## A table of crystals that contain tungsten with their volume per atom, density and formation energy

The following table gives the calculated volume per atom, density and formation energy for each of 10 crystals that contain tungsten. All values were obtained with r2SCAN-L in VASP 6.6.1.

```
crystal	structure	volume per atom (Å³)	density (g/cm³)	formation energy (eV/atom)
Ti2AlW	P4_2/mmc	15.980	7.96	-0.152
Ti2NiW	P4/mmm	14.837	9.46	-0.192
W2SiGe3	Amm2	14.848	11.44	0.113
V2W3C5	P-6m2	10.086	11.75	-0.203
W3Mo2C5	P-6m2	10.510	12.69	-0.211
W2SiGe	Cmmm	15.124	12.86	0.457
Ta2WMo3	P4/mmm	16.544	13.94	-0.155
Ta2AlW	P4_2/mmc	16.728	14.21	-0.114
TaWCN	Pmm2	10.740	15.11	-0.715
HfW2N	Cmmm	14.729	15.79	-0.341
```

A general tendency may be observed here: the larger the volume per atom, the higher, as a rule, the formation energy. One exception is Ta2WMo3. Its volume per atom of 16.544 Å³ exceeds the 14.848 Å³ of W2SiGe3, while its formation energy, at -0.155 eV/atom, is lower than that of W2SiGe3, at 0.113 eV/atom. If we separate the 3 crystals that contain carbon from the rest, we find a mean volume per atom of 10.445 Å³ for them and of 15.541 Å³ for the others.